### Band gap, mean nearest-neighbour distance and electron affinity of films that contain bromine

For 16 films that contain bromine, we calculated the band gap, mean nearest-neighbour distance and electron affinity using PBE as implemented in Quantum ESPRESSO, and the results are collected here.

| crystal | crystal structure | film | band gap (eV) | mean nearest-neighbour distance (Å) | electron affinity (eV) |
|---|---|---|---|---|---|
| Si4Br(111) | – | 13 Å, H-capped, Br at the surface | 0.840 | 2.316 | 4.52 |
| PbSbBrO2(100) | I4mm | 5.9 Å | 1.135 | 2.368 | 4.11 |
| SrBiBrO2(100) | Cmcm | 11.7 Å | 1.529 | 2.421 | 4.45 |
| Cd3Br2F4(111) | – | 10 Å, Br at the surface | 2.017 | 2.462 | 5.10 |
| WSBr(001) | F-43m | 15.1 Å | 0.582 | 2.492 | 3.99 |
| Ag2IBr(100) | P4/nmm | 6.4 Å | 0.513 | 2.626 | 4.81 |
| ZnHgBiBr(11-20) | P3m1 | 9.4 Å | 0.486 | 2.693 | 4.17 |
| KScBr4(010) | Cmmm | 15.9 Å | 2.264 | 2.753 | 4.40 |
| Na5Br4Cl(100) | I4/mmm | 6.3 Å | 3.320 | 2.911 | 2.37 |
| NaBr(001) | rock salt | 15.1 Å | 4.142 | 2.988 | 2.25 |
| CsCdBr3(10-10) | P6_3/mmc | 20.5 Å | 2.979 | 3.020 | 2.86 |
| SrCaBr4(11-20) | R-3m | 7.8 Å | 3.451 | 3.044 | 2.20 |
| CsPbBr3(100) | I4/mcm | 12.5 Å | 2.325 | 3.095 | 3.61 |
| K3BrCl2(001) | Immm | 13.8 Å | 4.188 | 3.157 | 1.45 |
| TlBr(001) | rock salt | 16.9 Å | 2.470 | 3.279 | 2.95 |
| Cs2BrCl(010) | C2/m | 7.7 Å | 3.602 | 3.518 | 1.55 |

In this set, the band gap spans 0.486 eV (ZnHgBiBr(11-20)) to 4.188 eV (K3BrCl2(001)). Crystals with a larger electron affinity tend to have a smaller band gap. An exception appears for Cd3Br2F4(111) and ZnHgBiBr(11-20), where Cd3Br2F4(111) has the larger electron affinity (5.10 eV against 4.17 eV) but a larger band gap (2.017 eV against 0.486 eV). We see the same departure for SrBiBrO2(100) compared with WSBr(001). The electron affinity is larger for SrBiBrO2(100) (4.45 eV against 3.99 eV), yet the band gap is larger for SrBiBrO2(100) (1.529 eV against 0.582 eV). The 3 crystals that contain chlorine have a mean band gap of 3.703 eV, compared with 1.903 eV for the rest.